### Table of gap between filled and empty levels and defect formation energy for point defects in crystals that contain molybdenum

Calculations with rev-vdW-DF2 in Quantum ESPRESSO gave gap between filled and empty levels and defect formation energy for 10 point defects in crystals that contain molybdenum, as tabulated below.

```
crystal,crystal structure,defect,gap between filled and empty levels (eV),defect formation energy (eV)
WMoO6,Pm,"Mo-on-W antisite, cell of 32 atoms",1.378,0.59
W3MoSe8,P-6m2,"Se vacancy (site 3 of 4), cell of 35 atoms",0.694,3.09
WMoTe2Se2,P-6m2,"Se-on-Te antisite, cell of 24 atoms",0.461,-0.87
WMoTe3S,P3m1,"S vacancy, cell of 23 atoms",0.140,4.00
W2Mo2Te3Se5,P3m1,"Mo-on-W antisite (next to 6 Se), cell of 36 atoms",0.054,-0.42
WMoSe3S,P3m1,"Mo interstitial, cell of 25 atoms",0.000,2.74
MoTe2,P6_3/mmc,"F interstitial, +2% biaxial strain in the (0001) plane, cell of 25 atoms",0.000,-0.85
WMoTe4,P-6m2,"Mo-on-Te antisite (next to 3 Mo), cell of 24 atoms",0.000,4.06
WMoTeS3,P3m1,"W vacancy, cell of 23 atoms",0.000,3.06
W2Mo2Te7S,Pm,"Te vacancy (site 6 of 7), cell of 23 atoms",0.000,2.49
```

Across these crystals, gap between filled and empty levels and defect formation energy vary without a clear connection. Defect energies are given for neutral defects, with atoms exchanged with the pure elements.